### Calculated work function and surface energy for films that contain gallium

Below are 16 films that contain gallium with their work function and surface energy. Each value was calculated in Quantum ESPRESSO with PBEsol.

| crystal | crystal structure | film | work function (eV) | surface energy (J/m²) |
|---|---|---|---|---|
| Ga2AsP(001) | C2/m | 13.4 Å | 4.48 | 0.954 |
| GaRu3(100) | I4/mmm | 5.6 Å | 4.91 | 2.760 |
| GaIn(110) | CsCl type | 12.5 Å | 3.97 | 0.505 |
| VGaSb(0001) | P3_112 | 4.6 Å | 4.26 | 0.912 |
| AlGaNiRu(110) | P4mm | 4.2 Å | 4.84 | 2.054 |
| Sc3Ga2N5(100) | C2/m | 4.5 Å | 3.70 | 2.990 |
| GaInN2(11-20) | R-3m | 9.4 Å | 4.68 | 1.526 |
| Ga2InSb2As(100) | I-4m2 | 11.0 Å | 4.47 | 0.289 |
| Ga5SbAs2P2(100) | I-4m2 | 6.0 Å | 4.72 | 0.745 |
| Li2GaPd(110) | F-43m | 10.6 Å | 3.77 | 1.019 |
| Ta2AlGa(110) | Pmmm | 7.0 Å | 4.67 | 1.881 |
| Ga2NiPt(110) | P4/mmm | 6.4 Å | 4.78 | 0.995 |
| Ca2GaSn(010) | Amm2 | 4.5 Å | 2.13 | 0.837 |
| GaInSb2(010) | Cm | 11.4 Å | 4.33 | 0.409 |
| Li2GaRh(110) | F-43m | 6.3 Å | 3.74 | 1.145 |
| GaIn4Te5(100) | C2/m | 18.6 Å | 4.35 | 0.409 |

In this table, the surface energy says little about the work function. GaRu3(100) has the largest work function in the table, 4.91 eV. Ca2GaSn(010) has the smallest work function, 2.13 eV.